Films with (100) faces that contain oxygen: calculated electron affinity, ionisation energy and band gap

This table collects our LDA results for the electron affinity, ionisation energy and band gap of 7 films with (100) faces that contain oxygen. We run all calculations in CP2K. Before these calculations, PBE relaxes all crystal structures.

```
crystal,crystal structure,film,electron affinity (eV),ionisation energy (eV),band gap (eV)
TiO2(100),C2/m,11.8 Å,5.165,7.84,2.673
ZrSO(100),P4/nmm,9.0 Å,4.748,6.31,1.562
ZrTiO4(100),I-4m2,3.9 Å,4.155,7.60,3.447
KLaTi2O6(100),I-42m,8.3 Å,4.105,6.26,2.152
YCrO3(100),Pnma,11.2 Å,4.039,4.41,0.370
YZnAsO(100),P4/nmm,4.0 Å,3.516,4.46,0.941
Al2O3(100),Pbcn,7.1 Å,2.384,6.39,4.003
```

We see band gap and ionisation energy move together in most rows: a crystal with a larger band gap usually has a higher ionisation energy. Al2O3(100) and TiO2(100) go against this tendency. The band gap of Al2O3(100) is larger (4.003 eV against 2.673 eV), yet its ionisation energy is lower (6.39 eV against 7.84 eV). The band gap ranges from 0.370 eV for YCrO3(100) to 4.003 eV for Al2O3(100).